The table lists the maximum shift of a host atom and gap between filled and empty levels of 10 point defects in crystals that contain nitrogen, as calculated with PBEsol in VASP 6.6.1.

```
crystal    crystal structure                                                                 defect  max. shift of a host atom (Å)  gap between filled and empty levels (eV)
Si3Ge3N8                  R3                                      Si interstitial, cell of 29 atoms                           1.35                                     1.364
Al5InN6                 P2/m                              N vacancy (site 3 of 4), cell of 23 atoms                           0.56                                     0.000
ScGaInN3                Imm2  Ga vacancy, −2.4% biaxial strain in the (001) plane, cell of 29 atoms                           0.39                                     0.022
AlGaPN                  P3m1                                     Ga-on-N antisite, cell of 36 atoms                           0.32                                     0.000
Mg2GeSnN4                 Pc                                           Sn vacancy, cell of 31 atoms                           0.31                                     0.139
Ge3N4                   P31c                                      Cu interstitial, cell of 29 atoms                           0.29                                     0.000
Al4PN3                 P-43m                                     P-on-Al antisite, cell of 32 atoms                           0.26                                     0.722
Ge2SiN4                   Cc                                      Li interstitial, cell of 29 atoms                           0.24                                     0.000
BN                         –                               N-on-B antisite, sheet, cell of 32 atoms                           0.09                                     3.167
Y2Sc2InN5               C2/m                                     Y-on-Sc antisite, cell of 30 atoms                           0.08                                     0.677
```

No clear relation between gap between filled and empty levels and maximum shift of a host atom is seen in this table.